Calculated mean nearest-neighbour distance and work function of single layers

The 10 single layers in the following table are characterised by their mean nearest-neighbour distance and work function, each value being the result of a calculation with r2SCAN in VASP 6.6.1.

```
crystal    mean nearest-neighbour distance (Å)  work function (eV)
TiReSe4                                   2.52                5.44
HfVTe2S2                                  2.56                5.39
ReMoTe4                                   2.69                4.45
ZrHfTe2S2                                 2.66                5.04
ZrSnSe2S2                                 2.62                6.24
Y6I5Cl                                    3.00                4.38
LaI2                                      3.38                3.88
VCl3                                      2.38                6.41
VBr3                                      2.54                6.02
Y3ICl2                                    2.82                4.45
```

The mean nearest-neighbour distance broadly moves against the work function, so that crystals whose work function is larger tend to have a mean nearest-neighbour distance that is smaller. A departure from this tendency is seen for ZrSnSe2S2 and TiReSe4. Of the two, ZrSnSe2S2 has the larger work function, 6.24 eV compared with 5.44 eV, whereas its mean nearest-neighbour distance, 2.62 Å, is larger than the 2.52 Å of TiReSe4. The mean nearest-neighbour distances range from 2.38 Å for VCl3 up to 3.38 Å for LaI2.